Using the unnamed code with r2SCAN, we calculated the distance to the site's neighbours and maximum gap near the Fermi level of 12 point defects in crystals that contain sodium, and the results are collected in the table.

| crystal | crystal structure | defect | mean distance to neighbours (Å) | max. gap near the Fermi level (eV) |
|---|---|---|---|---|
| Na2La2Si3O10 | I4/mmm | 10% F | 1.7957 | 2.604 |
| NaNO3 | R-3c | Ge-doped, cell of 30 atoms | 1.6882 | 3.466 |
| Na7Al3O8 | P-1 | Ga-doped, cell of 36 atoms | 1.8564 | 3.440 |
| KNaLi6Pb2O8 | P1 | Ag-doped, cell of 36 atoms | 2.2832 | 1.369 |
| Na2MoO4 | spinel | W-doped, cell of 28 atoms | 1.7843 | 4.871 |
| NaLuS2 | R-3m | Cd-doped, cell of 28 atoms | 2.8479 | 2.463 |
| Na2O | antifluorite | Mg-doped, cell of 48 atoms | 2.0792 | 2.430 |
| NaHO | – | 25% P, sheet | 1.4128 | 1.856 |
| K2Na3Br5 | I4/mmm | Rb-doped, cell of 50 atoms | 3.2830 | 4.779 |
| NaLi4F5 | I4/mmm | Cd-doped, cell of 50 atoms | 2.3667 | 5.523 |
| NaCdSb | Pnma | Cu-doped, cell of 24 atoms | 2.7354 | 0.455 |
| KNaMg2F6 | P4/mmm | 16.7% O | 2.0309 | 5.535 |

Here, maximum gap near the Fermi level and distance to the site's neighbours show no consistent connection. Similar maximum gap near the Fermi level need not mean similar distance to the site's neighbours: Cd-doped NaLuS2 (2.463 eV, 2.8479 Å) and Mg-doped Na2O (2.430 eV, 2.0792 Å) show this. Among all entries, Rb-doped K2Na3Br5 shows the largest distance to the site's neighbours (3.2830 Å) and NaHO with 25% P the smallest (1.4128 Å). The 7 crystals that contain oxygen have a mean distance to the site's neighbours of 1.8428 Å, the others one of 2.6528 Å.